# Calculated transverse speed of sound, formation energy and mean nearest-neighbour distance of crystals that contain tungsten

Below are 12 crystals that contain tungsten with their transverse speed of sound, formation energy and mean nearest-neighbour distance. We computed them with PET-OMAD-S, using UPET 0.3.1.

```
crystal      structure  transverse speed of sound (km/s)  formation energy (eV/atom)  mean nearest-neighbour distance (Å)
Ta2PtW          P4/mmm                               2.0                      −0.280                                 2.78
Re6WMo           P-6m2                               2.1                       0.111                                 2.72
ZrWSi2Ge2         Amm2                               3.3                      −0.303                                 2.72
NbWMo5            Fmm2                               2.8                      −0.021                                 2.71
Ta2W2Si5Ge3         Pm                               3.6                      −0.320                                 2.65
V4W3            I4/mmm                               2.1                      −0.061                                 2.62
WSiGe             C2/m                               3.7                      −0.227                                 2.61
VW2Si4Ge2         C2/m                               4.0                      −0.341                                 2.58
HfWC2           P4/mmm                               3.2                      −0.425                                 2.22
Zr3Hf3WN7         I4mm                               3.3                      −1.659                                 2.21
HfW2Mo3N6        P-3m1                               4.0                      −0.671                                 2.17
WMo3N4            C2/m                               4.2                      −0.571                                 2.15
```

Of all crystals here, WMo3N4 has the highest transverse speed of sound (4.2 km/s) and Ta2PtW the lowest transverse speed of sound (2.0 km/s). Where the transverse speed of sound is higher, the mean nearest-neighbour distance is usually smaller. Compare ZrWSi2Ge2 and V4W3. ZrWSi2Ge2 has a higher transverse speed of sound (3.3 km/s, against 2.1 km/s for V4W3), but a larger mean nearest-neighbour distance (2.72 Å, against 2.62 Å). For the 3 crystals that contain nitrogen, the transverse speed of sound averages 3.8 km/s. The remaining crystals average 3.0 km/s.